Values of volumes per atom for crystals of space group Fm-3m

For 10 crystals of space group Fm-3m, the volumes per atom were computed with PBE using VASP, and the results are given in the table. No calculation is involved in the mean atomic mass, which is obtained from the formula of each crystal.

```
crystal,volume per atom (Å³),mean atomic mass (u)
MoSe3,17.5,83
CaTi6,20.6,47
AuSi3,16.4,70
Sn3O,21.4,93
MoBi3,25.8,181
MnCl3,19.8,40
CoSi3,12.8,36
Al7Ir,15.3,48
Ti3Al,16.7,43
Hf3Cd,21.5,162
```

The largest volume per atom belongs to MoBi3 (25.8 Å³), the smallest to CoSi3 (12.8 Å³). Across the table, the volume per atom is usually larger where the mean atomic mass is higher. The tendency does not hold for AuSi3 and MnCl3: AuSi3 has the higher mean atomic mass of the two, 70 u against 40 u, but its volume per atom, 16.4 Å³, is smaller than that of MnCl3, 19.8 Å³.